## Comparison of crystals that contain zirconium by calculated Debye temperature and bulk modulus

Listed below are the Debye temperature and bulk modulus of 10 crystals that contain zirconium, as calculated with SevenNet-l3i5 in SevenNet. Unlike the other quantities, the mean atomic mass was not calculated but derived from the formula.

```
crystal      structure  mean atomic mass (u)  elastic Debye temperature (K)  bulk modulus (GPa)
Li4ZrTiO6           C2                  21.9                         617.11              108.74
ZrTa2Si9C12       P31m                  35.4                         616.31              192.03
Zr2NbCN2          I4mm                  52.6                         598.18              255.50
Zr2NbCN2          Imm2                  52.6                         595.27              237.71
ZrTiPb2O6       P4/mmm                  64.9                         437.57              162.81
ZrHfGe2O8           Cm                  45.2                         427.12              162.95
Zr2Hf2CN2          R3m                  82.8                         413.18              205.17
ZrNiSi2         Pmn2_1                  51.5                         353.08              132.79
ZrAlWC            P3m1                  78.5                         343.28              134.36
ZrHf           WC type                 134.9                         183.28               98.01
```

Across the table, a higher Debye temperature mostly coincides with a lower mean atomic mass. Counter to the trend, ZrTiPb2O6 shows a mean atomic mass of 64.9 u, which is higher than the 51.5 u found for ZrNiSi2, even though ZrTiPb2O6 has the higher Debye temperature (437.57 K against 353.08 K). The 3 crystals that contain hafnium have a mean Debye temperature of 341.19 K, compared with 508.69 K for the remaining crystals.